### Results for crystals of space group Pbca: lattice parameter b and lattice parameter a

For 9 crystals of space group Pbca, the lattice parameter b and lattice parameter a were calculated with PET-OMat-S using UPET 0.3.1, and the results are collected in the table below.

```
crystal   b (Å)  a (Å)
NiP      6.9325   4.89
ZnSb     7.8462   6.27
ZnBi     8.1656   6.50
SiO2     8.3666   4.73
MgSb     8.5273   6.28
TiO2     9.2724   5.17
SnO2     9.7624   5.57
HfO2     9.8720   5.56
ZrO2     9.9970   5.60
```

For this set of crystals, the lattice parameter b neither rises nor falls consistently with the lattice parameter a. The lattice parameter b does not change in one direction along the series TiO2 9.2724 Å, ZrO2 9.9970 Å, HfO2 9.8720 Å, even though only one element is replaced down its group.